## Density of states near the Fermi level and work function for films that contain silicon, as calculated

Calculations with r2SCAN+SOC in the unnamed plane-wave code give the density of states near the Fermi level and work function for the 12 films that contain silicon in the table below. Before these calculations, the structures were relaxed with a different method, r2SCAN.

| crystal | crystal structure | film | DOS within 0.2 eV of the Fermi level (states/eV per atom) | work function (eV) |
|---|---|---|---|---|
| Th3Si2(101) | P4/mbm | 3.6 Å | 1.21 | 3.10 |
| BaSi(100) | Cmcm | 4.9 Å | 1.11 | 2.35 |
| Zr3Ti3SiGe2(10-10) | P-62m | 12.1 Å | 0.83 | 3.52 |
| TiTaSi4(100) | Amm2 | 5.3 Å | 0.60 | 4.68 |
| Hf2Si(100) | I4/mcm | 13.0 Å | 0.56 | 2.89 |
| ThRhSi3(100) | I4mm | 6.4 Å | 0.49 | 3.86 |
| SrPt2Si(11-20) | P6_222 | 7.2 Å | 0.49 | 3.75 |
| ThSi2(110) | I4_1/amd | 7.2 Å | 0.48 | 3.75 |
| BaPt4Si4(001) | I4/m | 6.9 Å | 0.42 | 4.11 |
| WSiGe(100) | I4mm | 4.9 Å | 0.42 | 4.90 |
| NbSi2(11-20) | P6_422 | 8.7 Å | 0.32 | 4.16 |
| NbWSi2C4(11-20) | P3m1 | 7.8 Å | 0.22 | 4.19 |

Of all the crystals in the table, WSiGe(100) has the largest work function, 4.90 eV, and BaSi(100) the smallest, 2.35 eV. On the whole, the work function is smaller where the density of states near the Fermi level is higher, although this is a tendency and not a strict rule. TiTaSi4(100) and ThSi2(110) go against the tendency. Although the density of states near the Fermi level of TiTaSi4(100) is higher (0.60 states/eV per atom versus 0.48 states/eV per atom), its work function is larger than that of ThSi2(110) (4.68 eV versus 3.75 eV).